### The volume per atom and formation energy of crystals of space group Pm

We have now completed rev-vdW-DF2 calculations in CP2K 2026.2 for 12 crystals of space group Pm, and the table below gives the resulting volume per atom and formation energy for each of them.

```
crystal       volume per atom (Å³)  formation energy (eV/atom)
Al3Ga2B3N8                   9.025                      -1.025
NbW3Se2S6                   19.371                      -0.818
NbInSe2S2                   24.200                      -0.705
ZnCd4HgS6                   24.990                      -0.678
Nb3Ga3N8                    14.079                      -0.626
SnPb3Te2Se2                 33.391                      -0.494
LiAuH2S2                    16.214                      -0.369
Sn4Se7S                     26.506                      -0.318
ScGe4Bi3Te10                33.122                      -0.308
HfTa3Si2Ge2                 16.543                      -0.307
Re4TeSe4S3                  20.531                      -0.246
SiGe3Sn2N8                  13.587                      -0.010
```

The highest formation energy in the table belongs to SiGe3Sn2N8 (-0.010 eV/atom), and the lowest to Al3Ga2B3N8 (-1.025 eV/atom). The volume per atom and the formation energy do not appear to be connected in any clear way for these crystals. For the rest of the table the mean formation energy is -0.587 eV/atom, whereas for the 3 crystals that contain germanium it is -0.208 eV/atom.